The data set covers 7 crystals of space group I4_1md. Their linear thermal expansion coefficient at 300 K and bulk modulus are computed values, from PBEsol calculations run in Quantum ESPRESSO 7.5.

```
crystal  linear thermal expansion at 300 K (×10⁻⁶/K)  bulk modulus (GPa)
LaAlSi                                             9               85.28
MgZnF4                                             9              105.00
NbAs                                               6              177.11
TaAs                                               6              192.03
GeSnO4                                             6              201.20
NbP                                                5              201.41
TaP                                                5              220.60
```

At 220.60 GPa, the bulk modulus of TaP is the highest in the table, whereas that of LaAlSi, at 85.28 GPa, is the lowest. In most cases, the entries with a larger linear thermal expansion coefficient at 300 K are those with a lower bulk modulus.